For 10 crystals of space group I-4 that contain selenium, we calculated the effective electron mass, mean nearest-neighbour distance, lattice parameter c and effective hole mass with HSE06, using the unnamed code, and the results are collected in the table below.

| crystal | electron mass (mₑ) | mean nearest-neighbour distance (Å) | c (Å) | hole mass (mₑ) |
|---|---|---|---|---|
| AlCu2BSe4 | 0.239 | 2.21 | 10.40 | 0.49 |
| GaCu2BSe4 | 0.153 | 2.21 | 10.42 | 0.45 |
| InCu2BSe4 | 0.142 | 2.24 | 10.80 | 0.36 |
| TlCu2BSe4 | 0.113 | 2.25 | 10.93 | 0.23 |
| LiGa2AgSe4 | 0.181 | 2.47 | 10.95 | 0.48 |
| ZnCu2GeSe4 | 0.116 | 2.41 | 11.12 | 0.28 |
| HfZnCu2Se4 | 0.522 | 2.47 | 11.48 | 0.72 |
| CaMgGaAgSe4 | 0.196 | 2.53 | 11.50 | 1.93 |
| ZrZnCu2Se4 | 0.560 | 2.47 | 11.52 | 0.71 |
| CuAgHgSnSe4 | 0.045 | 2.51 | 11.82 | 0.13 |

Among these crystals, ZrZnCu2Se4 has the largest effective electron mass at 0.560 mₑ, while CuAgHgSnSe4 has the smallest at 0.045 mₑ. Crystals with a larger effective hole mass tend to have a larger effective electron mass as well. An exception is CaMgGaAgSe4: its effective hole mass is larger than that of ZrZnCu2Se4 (1.93 mₑ against 0.71 mₑ), yet its effective electron mass is smaller (0.196 mₑ against 0.560 mₑ). Along AlCu2BSe4 0.239 mₑ, GaCu2BSe4 0.153 mₑ, InCu2BSe4 0.142 mₑ, TlCu2BSe4 0.113 mₑ, a series in which a single element moves down its group, the effective electron mass decreases step by step. Of the entries, 3 crystals contain zinc, and their mean effective electron mass is 0.399 mₑ, whereas the remaining crystals average 0.153 mₑ.